# Table of minimum direct gaps for crystals of three elements

The table lists the minimum direct gaps of 12 crystals of three elements, calculated with r2SCAN in VASP 6.6.1. All calculations start from structures relaxed with PBEsol. The mean atomic mass is derived from the composition and does not depend on the calculations.

| crystal | structure | mean atomic mass (u) | minimum direct gap (eV) |
|---|---|---|---|
| HfTiO4 | P-4m2 | 48.39 | 2.8 |
| Sc2InN3 | I4/mmm | 41.13 | 0.9 |
| ZrSiO4 | I4_1/amd | 30.55 | 5.5 |
| Si5Ge2C3 | C2 | 32.17 | 0.8 |
| Zr3HfO8 | R-3m | 48.35 | 4.3 |
| WSiO5 | Pm | 41.70 | 3.0 |
| ZnPbS2 | R-3m | 84.17 | 1.4 |
| RbYS2 | R-3m | 59.62 | 3.4 |
| Hf3SnO8 | Pmm2 | 65.18 | 3.5 |
| ScAlN2 | R-3m | 24.99 | 3.1 |
| Sc4InN5 | I4/mmm | 36.47 | 0.6 |
| TiP2S6 | Fdd2 | 33.58 | 1.7 |

A plot of the mean atomic mass against the minimum direct gap would show no clear trend for this set. The 5 crystals that contain oxygen have a mean minimum direct gap of 3.8 eV. For the others, the mean is 1.7 eV.